# Mean nearest-neighbour distance, band gap, density and minimum optical phonon frequency of crystals that contain mercury

Here we have 9 crystals that contain mercury, and for each of them the mean nearest-neighbour distance, band gap, density and minimum optical phonon frequency as calculated with vdW-DF-C09. The calculations were run in SIESTA.

| crystal | mean nearest-neighbour distance (Å) | band gap (eV) | density (g/cm³) | min. optical phonon at Γ (cm⁻¹) |
|---|---|---|---|---|
| SrHgBr3 (R3c) | 2.98 | 0.000 | 5.176 | -104.06 |
| Cs2HgSe (Heusler) | 3.60 | 1.841 | 6.286 | 53.87 |
| MgHgO2 (R-3m) | 2.03 | 1.691 | 7.944 | 121.40 |
| SrHgCl3 (R3c) | 2.85 | 0.000 | 4.390 | -183.11 |
| HgCl2 (R-3m) | 2.69 | 2.157 | 6.101 | 104.70 |
| Zr3Ti3Hg2 (R32) | 2.73 | 0.000 | 9.025 | 90.31 |
| HgSnS2 (P4/mmm) | 2.80 | 0.000 | 7.250 | 42.35 |
| GaHgSe2 (R-3m) | 2.76 | 0.000 | 8.140 | 89.23 |
| Cs2HgS (Heusler) | 3.54 | 1.819 | 6.078 | 61.55 |

Of all the crystals listed, MgHgO2 has the highest minimum optical phonon frequency (121.40 cm⁻¹) and SrHgCl3 the lowest (-183.11 cm⁻¹). There is an inverse tendency here: a higher minimum optical phonon frequency usually comes with a smaller mean nearest-neighbour distance. The tendency does not always hold. For Cs2HgSe the minimum optical phonon frequency is 53.87 cm⁻¹, for SrHgCl3 it is -183.11 cm⁻¹. The mean nearest-neighbour distance of Cs2HgSe is 3.60 Å, which is larger than the 2.85 Å of SrHgCl3. One point about the table: negative values are the usual way of writing imaginary frequencies, and their presence means the structure is not stable in this form.